Crystals that contain niobium: mean nearest-neighbour distance and density

The following table gathers the mean nearest-neighbour distance and density of 16 crystals that contain niobium. All values come from calculations with LDA, carried out in VASP 6.6.1.

```
crystal	structure	mean nearest-neighbour distance (Å)	density (g/cm³)
Nb2O5	C2/m	1.88	4.514
NbAl6Mo	P-6m2	2.74	4.850
NbSiC2	P6_3mc	1.94	5.029
NaNbSe2	P6_3/mmc	2.66	5.860
NbMoO4	P-42_1m	1.97	6.318
NbSeO	P6_3mc	2.24	6.398
ZrNbN2	P3m1	2.02	6.443
Ti2TaNbSe8	C2/m	2.50	6.745
HfNbV2Se8	P2/m	2.46	6.963
Ba2NbBiO6	P4/mmm	2.25	7.218
Ba2LuNbO6	P4/mmm	2.18	7.455
NbC	NiAs type	2.23	7.904
ZrNbN2	P-6m2	2.20	8.093
HfNb2N3	P-3m1	2.20	10.455
NbRh3	Cu3Au type	2.71	11.867
Ta2NbN3	Ima2	2.07	12.402
```

Setting the density beside the mean nearest-neighbour distance, we see no recognizable trend in the values of this table. If we separate out the 4 crystals that contain nitrogen, their mean density comes to 9.348 g/cm³, compared with 6.760 g/cm³ for the others. In the table, Ta2NbN3 has the highest density and Nb2O5 the lowest, with values of 12.402 g/cm³ and 4.514 g/cm³ respectively.

Calculations with LDA usually give slightly too small volumes and hence slightly too high densities. We should keep in mind that such calculations say nothing about whether every one of these crystals can be made. Some of them are known only on paper.